## Computed minimum direct gap, electron affinity and ionisation energy of films that contain oxygen

All values in the following table come from BLYP calculations in SIESTA and give the minimum direct gap, electron affinity and ionisation energy of 8 films that contain oxygen. Structure relaxation was done separately with PBE before the calculations shown here.

| crystal | crystal structure | film | minimum direct gap (eV) | electron affinity (eV) | ionisation energy (eV) |
|---|---|---|---|---|---|
| SiO2(110) | C222_1 | 4.4 Å | 5.633 | 2.5 | 8.2 |
| TiGeO4(010) | Cmmm | 6.5 Å | 1.758 | 5.7 | 7.5 |
| Li2NbBiO6(11-20) | R-3 | 7.9 Å | 0.917 | 5.9 | 6.8 |
| YTaO4(010) | C2/c | 5.5 Å | 4.002 | 2.7 | 6.7 |
| Al2O3(001) | C2/m | 22.0 Å | 2.886 | 3.5 | 6.4 |
| MgAlGaO4(11-20) | R3m | 4.8 Å | 2.720 | 3.4 | 6.2 |
| Li2ZrO3(010) | C2/c | 13.6 Å | 2.936 | 2.2 | 5.0 |
| LaAsO3(001) | P2_1/m | 12.1 Å | 2.958 | 1.9 | 4.6 |

The electron affinity ranges from 1.9 eV for LaAsO3(001) up to 5.9 eV for Li2NbBiO6(11-20). The minimum direct gap and the electron affinity broadly move in opposite directions here, with a larger minimum direct gap typically paired with a smaller electron affinity. The tendency does not hold for SiO2(110) and LaAsO3(001). Although the minimum direct gap of SiO2(110) is larger (5.633 eV against 2.958 eV), its electron affinity is larger than that of LaAsO3(001) (2.5 eV against 1.9 eV).